Calculations with r2SCAN+rVV10 in VASP gave the maximum gap near the Fermi level and maximum atomic spin moment shown here. The set covers 8 point defects in crystals that contain aluminium. Before these calculations, the geometries were relaxed with PBEsol.

```json
[
  {"crystal": "Al2B3N5", "crystal structure": "Cm", "defect": "N vacancy (site 1 of 5), cell of 29 atoms", "max. gap near the Fermi level (eV)": 1.37, "max. spin moment of an atom (μB)": 0.17},
  {"crystal": "AlF3", "crystal structure": "R-3c", "defect": "Al interstitial, cell of 33 atoms", "max. gap near the Fermi level (eV)": 4.32, "max. spin moment of an atom (μB)": 0.12},
  {"crystal": "Al2AsP", "crystal structure": "R3m", "defect": "As vacancy, +1.2% biaxial strain in the (0001) plane, cell of 27 atoms", "max. gap near the Fermi level (eV)": 1.45, "max. spin moment of an atom (μB)": 0.14},
  {"crystal": "ScAlN2", "crystal structure": "Cmmm", "defect": "Al vacancy, +1.6% biaxial strain in the (110) plane, cell of 31 atoms", "max. gap near the Fermi level (eV)": 1.08, "max. spin moment of an atom (μB)": 0.07},
  {"crystal": "ScAl3O6", "crystal structure": "R3", "defect": "Sc vacancy, cell of 39 atoms", "max. gap near the Fermi level (eV)": 5.00, "max. spin moment of an atom (μB)": 0.49},
  {"crystal": "Al2CoO4", "crystal structure": "spinel", "defect": "Co vacancy, cell of 27 atoms", "max. gap near the Fermi level (eV)": 0.84, "max. spin moment of an atom (μB)": 2.96},
  {"crystal": "AlPO4", "crystal structure": "I-4", "defect": "Pb-doped, −1% biaxial strain in the (001) plane, cell of 48 atoms", "max. gap near the Fermi level (eV)": 4.09, "max. spin moment of an atom (μB)": 0.22},
  {"crystal": "LiAlH4", "crystal structure": "P-43m", "defect": "Cd-doped, cell of 48 atoms", "max. gap near the Fermi level (eV)": 3.62, "max. spin moment of an atom (μB)": 0.07}
]
```

Top of the range in maximum gap near the Fermi level: the Sc vacancy in ScAl3O6, 5.00 eV. Bottom: the Co vacancy in Al2CoO4, 0.84 eV. In this set, the maximum gap near the Fermi level does not follow the maximum atomic spin moment.